**Calculated lattice parameter c, volume per atom, formation energy and minimum direct gap for crystals with the wurtzite structure**

Listed below are 10 crystals with the wurtzite structure together with their lattice parameter c, volume per atom, formation energy and minimum direct gap. All values were obtained from r2SCAN+rVV10 calculations performed in VASP.

```json
[
  {"crystal": "BN", "c (Å)": 4.21, "volume per atom (Å³)": 5.90, "formation energy (eV/atom)": -1.41, "minimum direct gap (eV)": 8.9},
  {"crystal": "GeC", "c (Å)": 5.32, "volume per atom (Å³)": 12.02, "formation energy (eV/atom)": 0.33, "minimum direct gap (eV)": 3.2},
  {"crystal": "BP", "c (Å)": 5.28, "volume per atom (Å³)": 11.60, "formation energy (eV/atom)": -0.49, "minimum direct gap (eV)": 2.9},
  {"crystal": "AlAs", "c (Å)": 6.58, "volume per atom (Å³)": 22.74, "formation energy (eV/atom)": -0.60, "minimum direct gap (eV)": 2.3},
  {"crystal": "PbO", "c (Å)": 5.52, "volume per atom (Å³)": 21.10, "formation energy (eV/atom)": -1.06, "minimum direct gap (eV)": 2.1},
  {"crystal": "ZnO", "c (Å)": 5.21, "volume per atom (Å³)": 11.79, "formation energy (eV/atom)": -1.69, "minimum direct gap (eV)": 1.2},
  {"crystal": "GaAs", "c (Å)": 6.57, "volume per atom (Å³)": 22.54, "formation energy (eV/atom)": -0.42, "minimum direct gap (eV)": 1.0},
  {"crystal": "SiGe", "c (Å)": 6.45, "volume per atom (Å³)": 21.27, "formation energy (eV/atom)": 0.04, "minimum direct gap (eV)": 0.8},
  {"crystal": "SiSn", "c (Å)": 6.98, "volume per atom (Å³)": 27.12, "formation energy (eV/atom)": 0.17, "minimum direct gap (eV)": 0.4},
  {"crystal": "InAs", "c (Å)": 7.06, "volume per atom (Å³)": 28.18, "formation energy (eV/atom)": -0.35, "minimum direct gap (eV)": 0.2}
]
```

The volume per atom and the lattice parameter c broadly increase together: where the volume per atom is larger, the lattice parameter c is usually larger. ZnO and BP run against the tendency: with a volume per atom of 11.79 Å³ against 11.60 Å³, ZnO has the larger volume per atom, whereas its lattice parameter c, 5.21 Å against 5.28 Å, is smaller.